Surface energy, ionisation energy, electron affinity and minimum direct gap of films with (010) faces

In the table that follows, each of 12 films with (010) faces is listed with its surface energy, ionisation energy, electron affinity and minimum direct gap, as calculated in VASP with PBE.

```json
[
  {"crystal": "K2NaAlAs2(010)", "crystal structure": "Ibam", "film": "22.7 Å", "surface energy (J/m²)": 0.2, "ionisation energy (eV)": 2.029, "electron affinity (eV)": 1.24, "minimum direct gap (eV)": 1.027},
  {"crystal": "Sb2Te2S(010)", "crystal structure": "C2/m", "film": "8.3 Å", "surface energy (J/m²)": 0.1, "ionisation energy (eV)": 5.000, "electron affinity (eV)": 3.95, "minimum direct gap (eV)": 1.171},
  {"crystal": "Mg3ZnO4(010)", "crystal structure": "C2/m", "film": "7.6 Å", "surface energy (J/m²)": 1.9, "ionisation energy (eV)": 4.649, "electron affinity (eV)": 3.36, "minimum direct gap (eV)": 1.289},
  {"crystal": "Zn3Te2S(010)", "crystal structure": "Cm", "film": "12.6 Å", "surface energy (J/m²)": 0.2, "ionisation energy (eV)": 5.238, "electron affinity (eV)": 3.80, "minimum direct gap (eV)": 1.433},
  {"crystal": "MgZn2O3(010)", "crystal structure": "Cmc2_1", "film": "17.0 Å", "surface energy (J/m²)": 0.9, "ionisation energy (eV)": 6.222, "electron affinity (eV)": 4.62, "minimum direct gap (eV)": 1.600},
  {"crystal": "Ti2N2O(010)", "crystal structure": "Cmc2_1", "film": "9.1 Å", "surface energy (J/m²)": 1.3, "ionisation energy (eV)": 4.706, "electron affinity (eV)": 2.77, "minimum direct gap (eV)": 2.023},
  {"crystal": "TaNbO5(010)", "crystal structure": "Cm", "film": "9.6 Å", "surface energy (J/m²)": 0.7, "ionisation energy (eV)": 6.206, "electron affinity (eV)": 4.09, "minimum direct gap (eV)": 2.154},
  {"crystal": "ScAl3N4(010)", "crystal structure": "Cm", "film": "8.1 Å", "surface energy (J/m²)": 1.7, "ionisation energy (eV)": 4.900, "electron affinity (eV)": 2.49, "minimum direct gap (eV)": 2.436},
  {"crystal": "CaTi2O5(010)", "crystal structure": "Pmmn", "film": "11.8 Å", "surface energy (J/m²)": 0.6, "ionisation energy (eV)": 6.683, "electron affinity (eV)": 3.85, "minimum direct gap (eV)": 3.198},
  {"crystal": "PbCO3(010)", "crystal structure": "Pnma", "film": "10.5 Å", "surface energy (J/m²)": 0.3, "ionisation energy (eV)": 6.738, "electron affinity (eV)": 3.30, "minimum direct gap (eV)": 3.437},
  {"crystal": "ZrHf3O8(010)", "crystal structure": "Cmmm", "film": "6.9 Å", "surface energy (J/m²)": 0.8, "ionisation energy (eV)": 7.464, "electron affinity (eV)": 3.68, "minimum direct gap (eV)": 3.780},
  {"crystal": "BaF2(010)", "crystal structure": "Pnma", "film": "4.1 Å", "surface energy (J/m²)": 0.3, "ionisation energy (eV)": 7.495, "electron affinity (eV)": 1.32, "minimum direct gap (eV)": 6.183}
]
```

Of all the crystals in the table, BaF2(010) has the highest ionisation energy, 7.495 eV, and K2NaAlAs2(010) the lowest, 2.029 eV. There is a general tendency for the ionisation energy to be higher in crystals whose minimum direct gap is larger, even if not every pair follows it. A case that runs against it is ScAl3N4(010), whose minimum direct gap of 2.436 eV exceeds the 1.600 eV of MgZn2O3(010), while its ionisation energy of 4.900 eV is lower than the value for MgZn2O3(010), 6.222 eV. A second exception appears when Ti2N2O(010) is compared with Sb2Te2S(010). Ti2N2O(010) has the larger minimum direct gap (2.023 eV against 1.171 eV), yet its ionisation energy of 4.706 eV is lower than the 5.000 eV found for Sb2Te2S(010).